The table covers 11 crystals that contain hafnium. Its columns give the band gaps, computed with HSEsol in VASP 6.6.1. The geometries come from an earlier relaxation with PBE+D3(BJ). The mean atomic mass is not a calculated result. It follows directly from the formula.

| crystal | mean atomic mass (u) | band gap (eV) |
|---|---|---|
| HfF4 (P2/c) | 51 | 8.47 |
| HfTiBr5Cl3 (P1) | 73 | 2.76 |
| ZrHf2SeS5 (P3m1) | 76 | 1.03 |
| Zr3HfP4I4 (P3m1) | 90 | 2.09 |
| HfSeS (C2/m) | 97 | 1.21 |
| HfPtSe3S (Pm) | 107 | 0.37 |
| ZrHfPt2Se8 (C2/m) | 108 | 0.39 |
| HfSe2 (CdI2 type) | 112 | 0.85 |
| HfPtSe4 (P2/m) | 115 | 0.48 |
| ZrHfTiTe6 (R3) | 120 | 0.00 |
| HfTe2 (CdI2 type) | 145 | 0.00 |

Here band gap and mean atomic mass mostly move in opposite directions. A larger band gap usually comes with a lower mean atomic mass. HfSe2 and HfPtSe3S break the pattern. With 0.85 eV against 0.37 eV, HfSe2 has the larger band gap. Its mean atomic mass of 112 u is higher than the 107 u of HfPtSe3S.